Phonon-limited resistivity at 300 K, electron–phonon coupling constant, density of states near the Fermi level and density of crystals that contain molybdenum: calculated values

This exercise uses calculated data for 10 crystals that contain molybdenum. The table gives phonon-limited resistivity at 300 K, electron–phonon coupling constant, density of states near the Fermi level and density, obtained with r2SCAN in the unnamed plane-wave code.

| crystal | structure | resistivity from phonons at 300 K (μΩ cm) | electron–phonon coupling λ | DOS within 0.2 eV of the Fermi level (states/eV per atom) | density (g/cm³) |
|---|---|---|---|---|---|
| MoC | WC type | 8.5 | 0.2 | 0.2 | 8.7 |
| NbWMo | I4mm | 3.9 | 0.2 | 0.4 | 12.6 |
| TaMo2 | P-3m1 | 4.8 | 0.2 | 0.5 | 12.7 |
| TiMoSi4 | F222 | 25.3 | 0.3 | 0.3 | 5.2 |
| Rh2WMo | P4/mmm | 7.5 | 0.4 | 0.5 | 13.8 |
| Ti3Rh2Mo | P4/mmm | 29.0 | 0.4 | 0.6 | 8.2 |
| NbMoN2 | Pmm2 | 21.1 | 0.6 | 0.4 | 8.6 |
| Mo3B2 | P4/mbm | 21.4 | 0.7 | 0.5 | 9.0 |
| WMo3N4 | P-3m1 | 17.8 | 0.7 | 0.3 | 10.9 |
| TaRuWMo | F-43m | 46.3 | 1.0 | 0.7 | 14.9 |

There is a general trend between the electron–phonon coupling constant and the phonon-limited resistivity at 300 K. It is not strict, but a larger electron–phonon coupling constant mostly means a higher phonon-limited resistivity at 300 K. WMo3N4 and TiMoSi4 run against this tendency. Although WMo3N4 has the larger electron–phonon coupling constant (0.7, compared with 0.3 for TiMoSi4), its phonon-limited resistivity at 300 K of 17.8 μΩ cm is lower than the 25.3 μΩ cm of TiMoSi4.